The table lists the Debye temperature, Poisson's ratio and mean nearest-neighbour distance of 12 crystals that contain aluminium, calculated with SevenNet-l3i5 in SevenNet.

```
crystal            elastic Debye temperature (K)  Poisson's ratio  mean nearest-neighbour distance (Å)
Al3GaO6 (R3)                                 825           0.2666                                 1.89
Li2Al3AuO6 (C2/m)                            468           0.3484                                 1.90
ScAl3O6 (R3)                                 839           0.2734                                 1.90
Al4Ag3AuO8 (Imm2)                            426           0.3395                                 1.98
AlGa3PN3 (Pm)                                480           0.2951                                 1.99
YAlO3 (R32)                                  572           0.3100                                 2.03
AlInFe6C2 (Fm-3m)                            460           0.3649                                 2.06
AlGaAg2S4 (I-4)                              248           0.3697                                 2.36
Al4AsP3 (Amm2)                               454           0.2973                                 2.39
Al2CuSe4 (spinel)                            251           0.3646                                 2.46
AlNiAg (R3m)                                 266           0.3972                                 2.51
Al5In (C2/m)                                 172           0.4448                                 2.85
```

Among the listed crystals, mean nearest-neighbour distance is largest for Al5In (2.85 Å) and smallest for Al3GaO6 (1.89 Å). In most cases the mean nearest-neighbour distance is smaller where the Debye temperature is higher. Compared with Li2Al3AuO6, YAlO3 has a higher Debye temperature (572 K against 468 K), while its mean nearest-neighbour distance is larger (2.03 Å against 1.90 Å).

Calculations of this type do not determine synthesisability. Several of the crystals considered may exist only on paper.